For this exercise we calculated the density and volume per atom of 20 crystals of two elements with PBE, using VASP, and collected the results in the table. The mean atomic mass is included for comparison. It is taken from the formula and does not depend on the calculations.

| crystal | structure | density (g/cm³) | mean atomic mass (u) | volume per atom (Å³) |
|---|---|---|---|---|
| Si3Ge | P-4m2 | 3.1 | 39.22 | 21.17 |
| EuS | zinc blende | 4.5 | 92.01 | 34.19 |
| Si3Te | P6_3/mmc | 4.6 | 52.96 | 19.32 |
| CoBr4 | Im-3m | 4.7 | 75.71 | 26.86 |
| Ta4O | P-6m2 | 10.6 | 147.96 | 23.10 |
| Ta4Ge | Im-3m | 12.7 | 159.29 | 20.90 |
| BN | Fddd | 2.7 | 12.41 | 7.59 |
| CaB3 | Pnnm | 2.3 | 18.13 | 13.36 |
| Mg5Te | P6/mmm | 2.6 | 41.52 | 26.67 |
| Bi2Te | I4_1/amd | 8.4 | 181.85 | 36.09 |
| Mg2I | Pnnm | 2.8 | 58.50 | 34.47 |
| MnSn2 | I4/mcm | 8.2 | 97.45 | 19.78 |
| B4C3 | P6_3/m | 2.4 | 11.32 | 7.87 |
| In6O | P-31m | 6.7 | 100.70 | 25.10 |
| Ga2Se | antifluorite | 4.5 | 72.81 | 27.10 |
| ZrC4 | P6/mmm | 4.4 | 27.85 | 10.41 |
| TiSe3 | P-62m | 4.9 | 71.20 | 24.11 |
| Sr3Mo | Pm-3n | 4.1 | 89.70 | 36.33 |
| AlC | wurtzite | 2.8 | 19.50 | 11.56 |
| Si5N | Cm | 2.6 | 25.74 | 16.69 |

Crystals with a higher mean atomic mass mostly have a higher density as well, although this is a tendency rather than a strict rule. Sr3Mo and Si3Te go against this. The mean atomic mass is higher for Sr3Mo (89.70 u) than for Si3Te (52.96 u), whereas the density of Sr3Mo, 4.1 g/cm³, is lower than that of Si3Te, 4.6 g/cm³. Compared with Si3Te, the crystal Sr3Mo has heavier atoms but is still less dense. Its atoms take up more room, 36.33 Å³ against 19.32 Å³ per atom. With density equal to mean atomic mass divided by volume per atom, the larger volume explains the difference completely. Among the crystals that contain boron, 3 in number, the density averages 2.5 g/cm³. The other crystals average 5.4 g/cm³. The density ranges from 2.3 g/cm³ for CaB3 to 12.7 g/cm³ for Ta4Ge.

One should expect PBE to give volumes slightly above the measured ones. The densities are then slightly too low.